### Carbon interstitials: maximum shift of a host atom, density of states near the Fermi level and defect formation energy

Listed in this table are 15 carbon interstitials, together with their maximum shift of a host atom, density of states near the Fermi level and defect formation energy. All values were calculated with PBE using the unnamed code.

| crystal | crystal structure | defect | max. shift of a host atom (Å) | DOS within 0.4 eV of the Fermi level (states/eV per atom) | defect formation energy (eV) |
|---|---|---|---|---|---|
| Nb2AlC | P6_3/mmc | C interstitial, cell of 33 atoms | 0.178 | 0.4 | 0.93 |
| TaMoN2 | P-3m1 | C interstitial, cell of 33 atoms | 0.611 | 0.4 | 3.84 |
| Sb | R-3m | C interstitial, cell of 33 atoms | 0.666 | 0.3 | 3.51 |
| Zr2Ni | I4/mcm | C interstitial, cell of 25 atoms | 0.423 | 1.1 | 0.21 |
| La2C3 | I-43d | C interstitial, cell of 41 atoms | 0.394 | 0.5 | 3.00 |
| LiTiO2 | I4_1/amd | C interstitial, cell of 33 atoms | 0.892 | 0.3 | 4.93 |
| Mn3Fe3Ge2 | Amm2 | C interstitial, cell of 33 atoms | 0.140 | 0.9 | 0.06 |
| V5Si3 | P6_3/mcm | C interstitial, cell of 33 atoms | 0.062 | 0.8 | -2.61 |
| Zr8CN7 | C2/m | C interstitial, cell of 33 atoms | 0.629 | 0.3 | 4.39 |
| Ti | hcp | C interstitial, cell of 37 atoms | 0.054 | 1.2 | -1.73 |
| Nb3CN2 | Amm2 | C interstitial, cell of 31 atoms | 0.179 | 0.3 | 2.86 |
| BaBiO3 | C2/m | C interstitial, cell of 31 atoms | 1.052 | 0.0 | 0.98 |
| LaY | R3m | C interstitial, cell of 25 atoms | 0.111 | 1.5 | -0.50 |
| ZrSi | Pnma | C interstitial, cell of 33 atoms | 0.200 | 0.3 | 1.73 |
| Ti3WC4 | R-3m | C interstitial, cell of 33 atoms | 0.479 | 0.3 | 4.60 |

As a rule, the density of states near the Fermi level and the maximum shift of a host atom move in opposite directions in this table, although individual crystals may depart from this. Compare the C interstitial in TaMoN2 and the C interstitial in Nb3CN2: the density of states near the Fermi level is higher for the C interstitial in TaMoN2 (0.4 states/eV per atom against 0.3 states/eV per atom), whereas the maximum shift of a host atom of the C interstitial in TaMoN2 is larger (0.611 Å against 0.179 Å). This does not follow the tendency.

A further exception is found in the C interstitial in Zr2Ni and the C interstitial in Nb2AlC: the C interstitial in Zr2Ni has the higher density of states near the Fermi level (1.1 states/eV per atom against 0.4 states/eV per atom), yet its maximum shift of a host atom (0.423 Å) is larger than that of the C interstitial in Nb2AlC (0.178 Å). Of the crystals in the table, the C interstitial in LaY has the highest density of states near the Fermi level, at 1.5 states/eV per atom, and the C interstitial in BaBiO3 the lowest, at 0.0 states/eV per atom. Defect energies are stated for neutral defects, with atoms exchanged with the pure elements.